### Results for crystals of space group R3 that contain oxygen: mean nearest-neighbour distance, formation energy and effective hole mass

We calculated the mean nearest-neighbour distance, formation energy and effective hole mass of 15 crystals of space group R3 that contain oxygen with PBEsol as implemented in Quantum ESPRESSO, and the values are collected in the table. The values of mean atomic mass were taken from the formulas and were not part of the computed results.

| crystal | mean nearest-neighbour distance (Å) | mean atomic mass (u) | formation energy (eV/atom) | hole mass (mₑ) |
|---|---|---|---|---|
| ScAl3O6 | 1.888 | 22.19 | -3.196 | 1.19 |
| Sc2AlGaO6 | 1.956 | 28.26 | -3.039 | 1.56 |
| Li2HfMoO6 | 1.936 | 38.43 | -2.566 | 1.93 |
| Li2TaPO6 | 1.790 | 32.18 | -2.422 | 2.27 |
| ZrTiCd2O6 | 2.027 | 45.99 | -2.372 | 1.49 |
| LiTa2AuO6 | 1.993 | 66.18 | -2.233 | 1.37 |
| HfZn2GeO6 | 1.951 | 47.79 | -2.160 | 3.48 |
| AlGa2InO6 | 1.930 | 37.72 | -2.118 | 1.61 |
| CaCdSn2O6 | 2.097 | 48.59 | -1.936 | 2.10 |
| Zn2SiSnO6 | 1.874 | 37.35 | -1.874 | 2.47 |
| MgCdGeSnO6 | 1.979 | 42.40 | -1.838 | 2.34 |
| CsCdP3O6 | 1.770 | 39.48 | -1.764 | 1.10 |
| AlBi3O6 | 2.061 | 74.99 | -1.581 | 1.58 |
| MgZn3Cd2O6 | 1.997 | 45.10 | -1.489 | 0.41 |
| InCo3O6 | 1.894 | 38.76 | -1.192 | 3.99 |

A tendency was seen for the mean atomic mass to be higher in crystals with a larger mean nearest-neighbour distance. The trend was broken by Sc2AlGaO6 and CsCdP3O6: although the mean nearest-neighbour distance was larger for Sc2AlGaO6 (1.956 Å) than for CsCdP3O6 (1.770 Å), the mean atomic mass of Sc2AlGaO6 was lower, at 28.26 u against 39.48 u. The largest mean nearest-neighbour distance in the set belonged to CaCdSn2O6, at 2.097 Å, while CsCdP3O6 had the smallest mean nearest-neighbour distance, at 1.770 Å.